We calculate minimum direct gaps for 12 crystals that contain selenium with r2SCAN+D3(BJ), using GPAW, and list them below. Unlike the other values, the mean atomic mass follows directly from the formula.

<table>
<tr><th>crystal</th><th>minimum direct gap (eV)</th><th>mean atomic mass (u)</th></tr>
<tr><td>H2Se (P4_2nm)</td><td>4.13</td><td>27.0</td></tr>
<tr><td>TeSeO6 (C2)</td><td>3.03</td><td>37.8</td></tr>
<tr><td>SiSe2 (I-42d)</td><td>2.82</td><td>62.0</td></tr>
<tr><td>SeC (Pnma)</td><td>2.64</td><td>45.5</td></tr>
<tr><td>HfSn2SeS5 (P3m1)</td><td>1.60</td><td>72.8</td></tr>
<tr><td>Mo4SeS7 (Cm)</td><td>1.52</td><td>57.3</td></tr>
<tr><td>Mo2Se3S (P2/m)</td><td>1.38</td><td>76.8</td></tr>
<tr><td>W2SeS3 (P-6m2)</td><td>1.11</td><td>90.5</td></tr>
<tr><td>HfPtSe2S2 (Pm)</td><td>0.97</td><td>99.3</td></tr>
<tr><td>Sb4Te4SeS (Cm)</td><td>0.56</td><td>110.8</td></tr>
<tr><td>Sb4Te3Se3 (Pm)</td><td>0.47</td><td>110.7</td></tr>
<tr><td>Sb2TeSe2 (C2/m)</td><td>0.18</td><td>105.8</td></tr>
</table>

The largest minimum direct gap belongs to H2Se (4.13 eV), the smallest to Sb2TeSe2 (0.18 eV). As a rule, where the minimum direct gap is larger, the mean atomic mass is lower. Not every pair follows the rule. The minimum direct gap of Sb4Te4SeS is larger than that of Sb2TeSe2, 0.56 eV against 0.18 eV, yet its mean atomic mass, 110.8 u, is higher than that of Sb2TeSe2, 105.8 u. Crystals that contain antimony (3 in the table) average 0.40 eV in minimum direct gap, against 2.13 eV for the others.